### Computed maximum atomic spin moment and maximum gap near the Fermi level in point defects in crystals that contain chlorine

The table lists 10 point defects in crystals that contain chlorine with their maximum atomic spin moment and maximum gap near the Fermi level, all calculated with r2SCAN+D3(BJ) in VASP.

| crystal | crystal structure | defect | max. spin moment of an atom (μB) | max. gap near the Fermi level (eV) |
|---|---|---|---|---|
| CuBiSCl2 | Cmcm | 16.7% Zr | 0.63 | 0.40 |
| CdCl2 | P-4m2 | Cu-doped, cell of 24 atoms | 0.58 | 2.34 |
| MgZnCl4 | P-4m2 | 3.12% Se | 0.54 | 2.64 |
| BeCl2 | Ibam | 5% Se | 0.54 | 4.48 |
| ZrI2Cl2 | P2/c | S-doped, cell of 30 atoms | 0.34 | 1.41 |
| Zn3CdCl8 | R-3m | Cl vacancy (next to 1 Cd and 2 Zn), cell of 23 atoms | 0.31 | 1.94 |
| TaI2Cl2 | Immm | Cu interstitial, cell of 31 atoms | 0.25 | 0.95 |
| BiSCl | Pnma | 12.5% Sb | 0.20 | 0.99 |
| Hg3Bi2S2Cl8 | C2/m | 16.7% Pb | 0.19 | 2.90 |
| BiClO | P4/nmm | Cl vacancy, cell of 23 atoms | 0.06 | 2.58 |

No crystal here has a maximum gap near the Fermi level above that of BeCl2 with 5% Se, which is 4.48 eV, and none has one below that of CuBiSCl2 with 16.7% Zr, which is 0.40 eV. In this table the maximum atomic spin moment and the maximum gap near the Fermi level show no clear relation.